Using PBEsol in the unnamed plane-wave code, we calculated the mean nearest-neighbour distance and bulk modulus of 13 crystals that contain antimony, which the table below summarizes.

| crystal | structure | mean nearest-neighbour distance (Å) | bulk modulus (GPa) |
|---|---|---|---|
| Li2YSbTe2Se2 | P2/m | 2.850 | 37.94 |
| Ga6Sb2AsP3 | P3m1 | 2.418 | 67.10 |
| In4SbP3 | Cm | 2.573 | 58.67 |
| SbAs3 | Pm | 2.576 | 51.50 |
| GaInSb2 | P-4m2 | 2.706 | 46.65 |
| Nb6BiSb | Pm-3 | 2.690 | 180.34 |
| Zn2SiGeSb4 | I-4 | 2.603 | 54.53 |
| SrCaSbI | P4/mmm | 3.163 | 31.66 |
| AlGa2Sb3 | I-4m2 | 2.651 | 52.47 |
| ScPdSb | half-Heusler | 2.724 | 111.37 |
| Ca3Ag3SbP2 | P-62m | 2.785 | 69.78 |
| AlGa2InSb3As | Cm | 2.582 | 52.26 |
| Pt2Bi3Sb | R-3 | 2.740 | 100.85 |

The bulk modulus and the mean nearest-neighbour distance show no clear relation in this set. The largest mean nearest-neighbour distance in the set belongs to SrCaSbI, at 3.163 Å, while Ga6Sb2AsP3 has the smallest mean nearest-neighbour distance, at 2.418 Å.